Calculated density, formation energy and volume per atom of crystals of space group P2_1

The table below lists the density, formation energy and volume per atom of 18 crystals of space group P2_1, calculated with PBEsol in VASP. Mean atomic masses were obtained from the formulas, not from the calculations.

```
crystal       density (g/cm³)  formation energy (eV/atom)  volume per atom (Å³)  mean atomic mass (u)
CoPtGe2                 11.59                       -0.22                 14.30                 99.82
RhIrSb2Se2               9.82                       -0.54                 19.63                116.10
Ru2SiGe                  9.31                       -0.49                 13.50                 75.71
CoNiGe2                  8.92                       -0.27                 12.23                 65.72
Pd2SiGe                  8.73                       -0.43                 14.92                 78.39
Pd2Sb2PI                 7.86                       -0.28                 21.62                102.37
Pd2Sb2PBr                7.61                       -0.35                 20.63                 94.54
Co2As2PCl                6.44                       -0.34                 14.36                 55.69
Cd2SiGeN4                6.36                       -0.39                 12.44                 47.70
Al2CoNi                  6.00                       -0.54                 11.88                 42.90
YNbO4                    5.79                       -3.22                 11.75                 40.97
WSeO6                    5.68                       -1.18                 13.11                 44.85
Sc2V2AlGaAs2             5.62                       -0.51                 16.19                 54.79
VCrSi2                   5.36                       -0.45                 12.33                 39.78
Ga3AsPN                  5.26                       -0.34                 17.33                 54.85
TiMnSi2                  5.13                       -0.53                 12.87                 39.74
Cs2HgCl4                 4.04                       -1.47                 35.75                 86.89
GeCO4                    4.02                       -1.34                 10.24                 24.77
```

Of all entries, Cs2HgCl4 has the largest volume per atom (35.75 Å³) and GeCO4 the smallest (10.24 Å³). Crystals with a larger volume per atom mostly have a higher mean atomic mass as well. Compared with CoNiGe2, WSeO6 has the larger volume per atom (13.11 Å³ against 12.23 Å³), but its mean atomic mass, 44.85 u, is lower than the 65.72 u of CoNiGe2. A further exception is found for Sc2V2AlGaAs2 and Ru2SiGe: Sc2V2AlGaAs2 has the larger volume per atom (16.19 Å³ against 13.50 Å³), yet its mean atomic mass is lower, at 54.79 u compared with 75.71 u for Ru2SiGe. Split by whether they contain antimony, the crystals give mean values of volume per atom of 20.63 Å³ for the 3 that do and 14.88 Å³ for those that do not.